Calculations with LDA in GPAW were made for 11 crystals of four elements, and the effective electron mass and band gap obtained from them are listed below. The atomic positions and cells had been relaxed with PBE before the present calculations were made.

| crystal | structure | electron mass (mₑ) | band gap (eV) |
|---|---|---|---|
| Ba2HfPbO6 | Fm-3m | 0.300 | 1.9 |
| YPb2BiO6 | Fm-3m | 0.318 | 1.9 |
| PbSbAsO6 | P312 | 0.357 | 1.9 |
| BaSrHf2O6 | Fm-3m | 0.467 | 3.5 |
| Al4Sb2AsP | P-42m | 0.124 | 0.6 |
| BaSrHf2O6 | P4/nbm | 0.540 | 3.7 |
| Mg2AlIn3S8 | R-3m | 0.380 | 1.4 |
| HfSi4GeN8 | I-4 | 0.509 | 2.3 |
| NaLi3TiSe4 | P-43m | 1.591 | 2.1 |
| TiSiN2O | Cm | 1.743 | 2.0 |
| Al5GaAs3P3 | P31m | 0.337 | 1.2 |

The values of the effective electron mass spanned the range between Al4Sb2AsP, with 0.124 mₑ, and TiSiN2O, with 1.743 mₑ. As a tendency, the band gap increased along with the effective electron mass across the table.

An exception was found in TiSiN2O and BaSrHf2O6 (Fm-3m). Although the effective electron mass was larger for TiSiN2O (1.743 mₑ) than for BaSrHf2O6 (Fm-3m) (0.467 mₑ), the band gap of TiSiN2O was smaller: 2.0 eV against 3.5 eV. Similarly, Mg2AlIn3S8 showed a larger effective electron mass than Ba2HfPbO6 (0.380 mₑ and 0.300 mₑ, respectively) and nevertheless a band gap that was smaller (1.4 eV and 1.9 eV).